For this exercise we took 6 point defects in crystals that contain indium and calculated their substitution energy, change in volume per atom and distance to the site's neighbours with r2SCAN, using VASP 6.6.1. The results are in the table.

```
crystal,crystal structure,defect,substitution energy (eV),change in volume (%),mean distance to neighbours (Å)
ScAl2InS6,R3,"Hg-doped, cell of 40 atoms",4.0,2.06,2.9299
GaInTe2,I4/mcm,"Ge-doped, cell of 32 atoms",1.2,0.13,2.7032
Ga2InAs3,P3m1,"Sn-doped, cell of 36 atoms",1.9,1.26,2.6759
AlGaIn2As4,R3m,"Ge-doped, cell of 32 atoms",1.7,1.01,2.5546
AlIn2AsP2,P3m1,"Si-doped, cell of 24 atoms",1.7,-0.45,2.5524
InCu7O4,C2/m,"N-doped, cell of 24 atoms",2.8,-1.88,1.8187
```

When we sorted the crystals by change in volume per atom, the distance to the site's neighbours mostly rose along with it: where the change in volume per atom was larger, the distance to the site's neighbours was usually larger too. Not all crystals followed this. Compared with Ge-doped GaInTe2, Sn-doped Ga2InAs3 had a larger change in volume per atom, 1.26 % against 0.13 %, and still a smaller distance to the site's neighbours, 2.6759 Å against 2.7032 Å. Looking down the change in volume per atom column, we found the largest value for Hg-doped ScAl2InS6 (2.06 %) and the smallest for N-doped InCu7O4 (-1.88 %).

In these calculations the defects carried no charge, and the energies assumed that atoms were exchanged with the pure elements.